### Computed band gaps of crystals that contain sulfur

For 8 crystals that contain sulfur, I calculated the band gaps with PBE+D3(BJ) in Quantum ESPRESSO, and the results are in the table below. All structures had been relaxed beforehand with LDA. The average atomic mass column needs no calculation beyond the formula itself.

| crystal | band gap (eV) | mean atomic mass (u) |
|---|---|---|
| ZnS (P6_3mc) | 2.37 | 48.7 |
| GeS2 (I-42d) | 2.23 | 45.6 |
| SnS2 (I-42d) | 1.65 | 60.9 |
| CdS (P6_3mc) | 1.20 | 72.2 |
| GaInS3 (Cm) | 1.08 | 56.1 |
| NaBiS2 (I4_1/amd) | 0.80 | 74.0 |
| CdHgTeS (P3m1) | 0.00 | 118.2 |
| Tl2Cu2Se3S (C2) | 0.00 | 100.6 |

There is a tendency for a larger band gap to come with a lower mean atomic mass. Compare ZnS with GeS2. The band gap of ZnS is larger (2.37 eV against 2.23 eV), and still its mean atomic mass of 48.7 u is higher than that of GeS2, which is 45.6 u.